## Table of density of states near the Fermi level and substitution energy for indium-doped crystals

The table below gives the density of states near the Fermi level and substitution energy of 16 indium-doped crystals, as calculated with PBEsol in GPAW.

| crystal | crystal structure | defect | DOS within 0.4 eV of the Fermi level (states/eV per atom) | substitution energy (eV) |
|---|---|---|---|---|
| Ti3Sb | Pm-3n | In-doped, cell of 32 atoms | 1.46 | 1.044 |
| Hf8Al3Ge | P422 | In-doped, cell of 24 atoms | 0.82 | 0.738 |
| Zr10Sn7 | P-31m | In-doped, cell of 34 atoms | 0.70 | 0.902 |
| Ti2CuS4 | spinel | In-doped, cell of 28 atoms | 0.56 | 0.574 |
| Co2NiS4 | spinel | In-doped, cell of 28 atoms | 0.50 | 0.898 |
| ZnAl2 | P-3m1 | In-doped, cell of 24 atoms | 0.38 | 0.703 |
| CdAuSn2 | P-3m1 | In-doped, cell of 36 atoms | 0.36 | 0.034 |
| Al2Cu | P2/m | In-doped, cell of 36 atoms | 0.32 | 0.890 |
| WSiC2 | P3m1 | In-doped, cell of 32 atoms | 0.30 | 1.622 |
| CoNiSi4 | R-3m | In-doped, cell of 24 atoms | 0.22 | 1.518 |
| SrAl2Si2 | P-3m1 | In-doped, cell of 30 atoms | 0.22 | 1.022 |
| W3Si5Ge | Cm | In-doped, cell of 27 atoms | 0.19 | 2.242 |
| Si2GeSnC2 | P3m1 | In-doped, cell of 36 atoms | 0.17 | 1.391 |
| SiGe2Sn | R3m | In-doped, cell of 32 atoms | 0.12 | 0.183 |
| SiGe4Sn5 | R3m | In-doped, cell of 30 atoms | 0.11 | 0.181 |
| Ge9Sn | R3m | In-doped, cell of 40 atoms | 0.09 | 0.194 |

When the crystals are compared by density of states near the Fermi level and by substitution energy, no clear connection between the two is found. The substitution energy ranges from 0.034 eV for In-doped CdAuSn2 to 2.242 eV for In-doped W3Si5Ge. The mean substitution energy is 0.481 eV among the 6 crystals that contain tin and 1.125 eV among the others.